Calculated values of density, Young's modulus and bulk modulus are reported here for 11 crystals of space group Imm2. All calculations used SevenNet-0 as implemented in SevenNet.

| crystal | density (g/cm³) | Young's modulus (GPa) | bulk modulus (GPa) |
|---|---|---|---|
| MgHg2Te2S | 6.1 | 26.73 | 36 |
| Zn3Hg2Se5 | 6.2 | 42.89 | 49 |
| Ga3SbAsP | 5.0 | 58.21 | 55 |
| Si4Ge3Sn3 | 4.5 | 50.32 | 57 |
| Zr2HfNi3Sn3 | 8.5 | 85.12 | 119 |
| Nb2VSnO8 | 5.5 | 156.21 | 145 |
| TaNb5As2P4 | 7.6 | 167.05 | 175 |
| NbW3Si7Ge | 8.9 | 155.91 | 191 |
| TaW3Si7Ge | 9.8 | 159.99 | 193 |
| VW3Si7Ge | 8.8 | 169.06 | 200 |
| HfWSiGeO8 | 7.7 | 230.84 | 230 |

The highest bulk modulus in the table belongs to HfWSiGeO8 (230 GPa), the lowest to MgHg2Te2S (36 GPa). A higher bulk modulus mostly goes with a higher Young's modulus in this table. Compared with Ga3SbAsP, Si4Ge3Sn3 has a higher bulk modulus (57 GPa against 55 GPa) but a lower Young's modulus (50.32 GPa against 58.21 GPa), contrary to the tendency. Averaged over the 4 entries that contain tungsten, the bulk modulus is 204 GPa, compared with 91 GPa for the rest. The series VW3Si7Ge 200 GPa, NbW3Si7Ge 191 GPa, TaW3Si7Ge 193 GPa shows no steady trend in bulk modulus, although only one element changes down its group.

Limitation: calculations like these say nothing about whether every crystal listed can be made. Several exist only on paper.